### Films with (010) faces compared by density of states near the Fermi level and maximum atomic spin moment

Using LDA in SIESTA 5.4.2, we computed the density of states near the Fermi level and maximum atomic spin moment of 9 films with (010) faces. The table summarizes what came out.

```
crystal          crystal structure                     film  DOS within 0.2 eV of the Fermi level (states/eV per atom)  max. spin moment of an atom (μB)
V3Mo3S2O10(010)                  –   10 Å, S at the surface                                                        0.8                               0.0
Li2CuO2(010)                  Immm                    3.6 Å                                                        0.1                               0.5
TiVO4(010)                    Cmmm                    9.7 Å                                                        0.4                               1.3
Fe2Co3Mo(010)                    –  12 Å, Mo at the surface                                                        1.4                               2.5
Fe2Co3W(010)                     –   12 Å, W at the surface                                                        1.3                               2.5
FeCo(010)                        –  12 Å, Fe at the surface                                                        1.1                               2.7
FeCoNi(010)                   Imm2                    3.5 Å                                                        1.6                               2.8
MnFe2Co3(010)                    –  12 Å, Mn at the surface                                                        1.2                               3.0
FeNiPd(010)                   Imm2                    3.5 Å                                                        1.4                               3.1
```

Sorting by maximum atomic spin moment and by density of states near the Fermi level gives broadly similar orders, since crystals with a larger maximum atomic spin moment tend to have a higher density of states near the Fermi level. A counterexample: MnFe2Co3(010) (maximum atomic spin moment 3.0 μB, density of states near the Fermi level 1.2 states/eV per atom) and Fe2Co3Mo(010) (maximum atomic spin moment 2.5 μB, density of states near the Fermi level 1.4 states/eV per atom). The maximum atomic spin moment of MnFe2Co3(010) is larger, yet its density of states near the Fermi level is lower.

The 6 crystals that contain iron have a mean density of states near the Fermi level of 1.3 states/eV per atom. The others average 0.4 states/eV per atom. The highest density of states near the Fermi level in the table belongs to FeCoNi(010), and the lowest density of states near the Fermi level belongs to Li2CuO2(010).